## Worked example: density and volume per atom of crystals that contain nickel

Consider the following 8 crystals that contain nickel. Their density and volume per atom were calculated using UPET at the PET-MAD-S 1.6 level, and the results are given in the table. The mean atomic mass is simply worked out from the formula, and so stands apart from the calculated values.

```
crystal,structure,mean atomic mass (u),density (g/cm³),volume per atom (Å³)
HfNiIr2Si4,Pm,91.7,10.505,14.502
AlNiPtAs,Pmn2_1,88.9,10.008,14.754
Ni2Cu3AgSn2,Amm2,81.7,9.521,14.242
HfCoNiSi2,I-4m2,70.5,8.892,13.158
Ni5Ge3,C2/c,63.9,8.768,12.106
ZrNi4As2,P4_2/mnm,68.0,8.595,13.132
Ni3S4,C2/m,43.5,5.020,14.380
LiNiIO6,P312,32.1,4.894,10.877
```

Crystals with a higher mean atomic mass tend, on the whole, to have a larger volume per atom as well. This does not hold for every pair. Although the mean atomic mass of HfCoNiSi2 (70.5 u) is higher than that of Ni3S4 (43.5 u), the volume per atom of HfCoNiSi2 is smaller: 13.158 Å³ against 14.380 Å³. The volume per atom is largest for AlNiPtAs (14.754 Å³) and smallest for LiNiIO6 (10.877 Å³).